### Crystals that contain lanthanum: maximum zone-centre phonon frequency without LO shift and elastic constant C12

The table lists maximum zone-centre phonon frequency without LO shift and elastic constant C12 for 16 crystals that contain lanthanum. All values were calculated with SevenNet-0 in SevenNet 0.13.0.

```
crystal	structure	max. phonon at Γ, no LO shift (cm⁻¹)	C12 (GPa)
LaAl2FeO6	P4/mmm	934.54	183
LaLuO3	P3m1	515.48	152
LaTaSn2O6	R-3	674.86	94
LaS	rock salt	185.61	42
BaLa2Cu2O6	I4/mmm	520.93	73
Sr3LaSi8	R32	342.91	59
LaFe2BiO6	R3	600.32	92
Cs2LiLaI6	Fm-3m	143.33	9
LaTiAl2O6	P-3m1	677.74	105
LaErAsP	R3m	236.55	47
LaAlPbO4	I4mm	601.67	87
LaZn	CsCl type	97.87	43
La2VAlO6	P4/mmm	662.20	119
La2AlFeO6	Fm-3m	728.66	112
La4InSi4Sn	P4/m	353.37	48
LaYTi2S6	Fm-3m	522.22	64
```

At the top of the range is LaAl2FeO6, with the highest maximum zone-centre phonon frequency without LO shift: 934.54 cm⁻¹. At the bottom is LaZn, with 97.87 cm⁻¹. Crystals with a higher elastic constant C12 mostly have a higher maximum zone-centre phonon frequency without LO shift as well. The trend is not strict.

Not every crystal fits. LaLuO3 has a higher elastic constant C12 than LaTaSn2O6 (152 GPa against 94 GPa), but a lower maximum zone-centre phonon frequency without LO shift (515.48 cm⁻¹ against 674.86 cm⁻¹). Of the crystals listed, 9 contain oxygen. On average their maximum zone-centre phonon frequency without LO shift is 657.38 cm⁻¹, against 268.84 cm⁻¹ for the rest.